We calculated effective electron mass, minimum direct gap and effective hole mass for 9 crystals of three elements. The method was r2SCAN+D4 and the program was VASP 6.6.1. The results are collected in the table below. A different method, PBEsol, was used to relax the structures first. Unlike the other columns, the mean atomic mass was not computed. It is simply read off from the formula.

```
crystal,structure,electron mass (mₑ),minimum direct gap (eV),mean atomic mass (u),hole mass (mₑ)
CsAuI3,I4/mmm,0.1,0.5,142,0.15
La2MgO4,I4/mmm,0.6,3.0,52,1.77
Li5BrCl4,R-3m,0.5,6.2,26,0.86
CsAuCl3,I4/mmm,0.2,0.7,87,0.20
LiCu3O2,R-3m,1.3,1.5,38,0.55
GaAlN2,R3m,0.2,3.2,31,0.53
Cu3AgO2,R-3m,1.1,1.0,55,0.54
CsInO2,P6_3/mmc,0.3,2.7,70,0.98
CsAuBr3,I4/mmm,0.1,0.4,114,0.14
```

Sorting the rows by effective electron mass reveals a pattern. Crystals whose effective electron mass is larger tend to have an effective hole mass that is larger, though not in every case. The tendency does not hold everywhere. Take Cu3AgO2 and CsInO2. The effective electron mass of Cu3AgO2 is 1.1 mₑ and that of CsInO2 is 0.3 mₑ, so Cu3AgO2 has the larger effective electron mass. Even so, the effective hole mass of Cu3AgO2 is smaller than that of CsInO2, 0.54 mₑ compared with 0.98 mₑ. Another exception is LiCu3O2 compared with La2MgO4. LiCu3O2 has the larger effective electron mass, 1.3 mₑ against 0.6 mₑ. Yet its effective hole mass is smaller, 0.55 mₑ compared with 1.77 mₑ. It helps to look at a subset. Among the crystals, 4 contain oxygen. Their mean effective electron mass is 0.8 mₑ, against 0.2 mₑ for the remaining ones.